### Point defects in crystals that contain zirconium: density of states near the Fermi level and defect formation energy

In the following table I have gathered the density of states near the Fermi level and defect formation energy of 14 point defects in crystals that contain zirconium, which were obtained from PBE calculations carried out in VASP.

```
crystal    crystal structure                                                      defect  DOS within 0.4 eV of the Fermi level (states/eV per atom)  defect formation energy (eV)
Zr                       hcp                            H interstitial, cell of 37 atoms                                                       1.12                        -0.395
Zr4CuHg               P4/mmm                         Zr-on-Hg antisite, cell of 24 atoms                                                       0.94                         0.725
ZrAs                P6_3/mmc                  As vacancy (site 1 of 2), cell of 31 atoms                                                       0.48                         1.280
Zr4Al3                P6/mmm                  Zr vacancy (8-fold site), cell of 27 atoms                                                       0.71                         1.488
ZrNiRuSi2              I-4m2                                Ni vacancy, cell of 24 atoms                                                       0.57                         2.195
ZrTiNbN3                Imm2                   N vacancy (site 1 of 3), cell of 29 atoms                                                       0.43                         2.392
YZrCl2                     –                         Zr vacancy, sheet, cell of 35 atoms                                                       0.75                         2.491
Zr4CN3                  Pmmm                            N interstitial, cell of 33 atoms                                                       0.28                         2.618
ZrHfN2                 P-6m2                                 N vacancy, cell of 35 atoms                                                       0.29                         3.318
ZrTa2C3                P-3m1                                Ta vacancy, cell of 23 atoms                                                       0.26                         5.522
ZrHfTi2W8               P3m1  Ti vacancy (next to 1 Hf, 3 Ti and 12 W), cell of 35 atoms                                                       0.74                         5.565
ZrB2                  P6/mmm                            B interstitial, cell of 25 atoms                                                       0.15                         7.739
Zr3Ti2C5                C2/m                  Zr vacancy (site 1 of 2), cell of 29 atoms                                                       0.29                         8.705
ZrHf4C5                 R-3m                  Hf vacancy (site 1 of 2), cell of 29 atoms                                                       0.32                         9.450
```

In most cases, the crystals with a higher defect formation energy are the ones whose density of states near the Fermi level is lower, so the two properties tend to change in opposite directions. One exception can be seen when comparing the Zr vacancy in YZrCl2 with the As vacancy in ZrAs. Although the Zr vacancy in YZrCl2 has the higher defect formation energy (2.491 eV against 1.280 eV), its density of states near the Fermi level of 0.75 states/eV per atom is higher than that of the As vacancy in ZrAs, which is 0.48 states/eV per atom. The density of states near the Fermi level ranges from 0.15 states/eV per atom for the B interstitial in ZrB2, which has the lowest density of states near the Fermi level, up to 1.12 states/eV per atom for the H interstitial in Zr, which has the highest density of states near the Fermi level. The crystals the Ta vacancy in ZrTa2C3 and the Ti vacancy in ZrHfTi2W8 show that a similar defect formation energy does not mean a similar density of states near the Fermi level, since their defect formation energy values are 5.522 eV and 5.565 eV but their density of states near the Fermi level values are 0.26 states/eV per atom and 0.74 states/eV per atom. The 4 crystals that contain carbon have a mean density of states near the Fermi level of 0.29 states/eV per atom, compared with 0.62 states/eV per atom for the rest.

The defects are taken to be neutral, and their energies are given for atoms exchanged with the pure elements.